Refractive index, transverse speed of sound, formation energy and mean nearest-neighbour distance for a set of crystals of space group R-3m

We used the unnamed code with PBEsol to calculate the refractive index, transverse speed of sound, formation energy and mean nearest-neighbour distance of 7 crystals of space group R-3m. The table shows the values.

| crystal | long-wavelength refractive index | transverse speed of sound (km/s) | formation energy (eV/atom) | mean nearest-neighbour distance (Å) |
|---|---|---|---|---|
| ScInN2 | 3.019 | 4.09 | -0.913 | 2.2609 |
| ScAuO2 | 2.779 | 2.29 | -2.262 | 2.0480 |
| HfSi5N8 | 2.515 | 5.84 | -1.018 | 1.8426 |
| Ca2AuBrO2 | 2.107 | 2.03 | -2.114 | 2.2615 |
| CaPbCl4 | 2.006 | 1.77 | -1.817 | 2.8838 |
| Ba3Ta2O8 | 1.943 | 1.94 | -3.018 | 2.0244 |
| Cs4ZrGeCl12 | 1.741 | 1.32 | -1.798 | 2.6605 |

- The refractive index tends to be higher in crystals whose transverse speed of sound is higher.
- An exception is HfSi5N8. Its transverse speed of sound is higher than that of ScInN2 (5.84 km/s against 4.09 km/s), but its refractive index is lower: 2.515 against 3.019.
- The highest transverse speed of sound in the table is that of HfSi5N8, 5.84 km/s. The lowest is that of Cs4ZrGeCl12, 1.32 km/s.